## Computed work function, band gap and surface energy of films that contain aluminium

The values in the table were obtained from PBEsol calculations in VASP 6.6.1 and cover the work function, band gap and surface energy of 14 films that contain aluminium.

\begin{tabular}{lrrrrr}
\hline
crystal & crystal structure & film & work function (eV) & band gap (eV) & surface energy (J/m²) \\
\hline
TiNbAl2Ru4(11-20) & R-3m & 6.4 Å & 4.7 & 0.0 & 2.73 \\
Al2RhOs(110) & Heusler & 8.4 Å & 4.9 & 0.0 & 2.58 \\
Al3CoPtIr(110) & P4mm & 4.1 Å & 4.9 & 0.0 & 2.22 \\
ZrAl2(10-10) & P6\_3/mmc & 9.1 Å & 3.9 & 0.0 & 1.85 \\
Al3Ni2Pt(010) & Cmmm & 6.2 Å & 4.8 & 0.0 & 1.81 \\
AlCu3(010) & P2\_1/m & 4.0 Å & 4.5 & 0.0 & 1.76 \\
AlCoAg(110) & I4mm & 6.1 Å & 4.7 & 0.0 & 1.74 \\
Al4Ni3(001) & C2/m & 9.0 Å & 4.5 & 0.0 & 1.63 \\
Al2NiCu(100) & Imm2 & 5.5 Å & 4.0 & 0.0 & 1.55 \\
Al3Ru2(001) & I4/mmm & 14.3 Å & 3.3 & 0.0 & 1.46 \\
Al2NiAg(11-20) & R-3m & 7.0 Å & 4.5 & 0.0 & 1.45 \\
Al4CuAu(110) & Cmme & 8.8 Å & 4.4 & 0.0 & 1.04 \\
BaAl4(100) & I4/mmm & 4.5 Å & 3.5 & 0.0 & 0.93 \\
Li2AlCuAs2(11-20) & R3m & 6.2 Å & 4.1 & 0.0 & 0.58 \\
\hline
\end{tabular}

TiNbAl2Ru4(11-20) gave the highest surface energy of all the crystals listed (2.73 J/m²), and Li2AlCuAs2(11-20) gave the lowest surface energy (0.58 J/m²). The surface energy and the work function mostly rose together: crystals with a higher surface energy generally showed a larger work function. The tendency did not hold for ZrAl2(10-10) and Al2NiAg(11-20). Although the surface energy of ZrAl2(10-10) was higher (1.85 J/m², compared with 1.45 J/m²), its work function came out smaller (3.9 eV, compared with 4.5 eV). For Al3Ru2(001) and Al2NiAg(11-20), the surface energy was almost the same (1.46 J/m² and 1.45 J/m²), while the work function was clearly different (3.3 eV and 4.5 eV).